The table below lists the change in volume per atom and distance to the site's neighbours of 20 point defects in crystals that contain nitrogen. All values were calculated with PBE in GPAW.

```
crystal   crystal structure                                           defect  change in volume (%)  mean distance to neighbours (Å)
BN                 wurtzite                       Al-doped, cell of 48 atoms                   3.0                           1.7809
ScAl3N4                  Cm                       Hf-doped, cell of 32 atoms                   0.8                           2.0759
HfTi2N3                Immm                                          16.7% P                  10.7                           2.4365
Zr3CN2                P-3m1                                         16.7% Ta                  −2.0                           2.2216
InAlN2                   Cm                                            25% O                   2.3                           2.1134
Al2PN                   R3m                                           25% Ge                   0.3                           2.3909
Hf4C3N                Pm-3m                       Nb-doped, cell of 32 atoms                  −0.8                           2.2795
Zr7HfN8              I4/mmm                                         14.3% Sn                   2.7                           2.3312
GeSn2N4                  Pm                                           25% Al                  −4.6                           1.9304
Zr3Hf2N5               C2/m                                            20% C                   1.6                           2.2771
SiGeN2O                  Cm                       Cl-doped, cell of 30 atoms                   3.1                           2.3369
BaSi6N8                Imm2                        S-doped, cell of 30 atoms                   2.6                           2.1266
Zr2HfN3               P-3m1                                          16.7% C                   1.5                           2.2913
SiGe5N8                 I-4                                           20% Bi                  10.4                           2.1269
YSc2InN4              I-4m2                       Hf-doped, cell of 32 atoms                   0.4                           2.2541
LuN                  I4/mmm  25% Hf, −0.8% biaxial strain in the (001) plane                  −2.1                           2.3124
CdSiN2                  R3m                        O-doped, cell of 28 atoms                   0.5                           1.6102
AlAuC2N4               C2/m                                            25% B                  −2.6                           1.3423
TiN               rock salt                                            25% O                   0.6                           2.1297
ZrN               rock salt                                           25% Nb                  −2.9                           2.2700
```

The two ends of the change in volume per atom column are HfTi2N3 with 16.7% P, whose value of 10.7 % is the largest, and GeSn2N4 with 25% Al, whose value of −4.6 % is the smallest. In this table, the distance to the site's neighbours and the change in volume per atom show no clear relation to each other. For InAlN2 with 25% O the distance to the site's neighbours is 2.1134 Å, and for SiGe5N8 with 20% Bi it is 2.1269 Å, which is almost the same. The change in volume per atom, on the other hand, is 2.3 % for InAlN2 with 25% O and 10.4 % for SiGe5N8 with 20% Bi.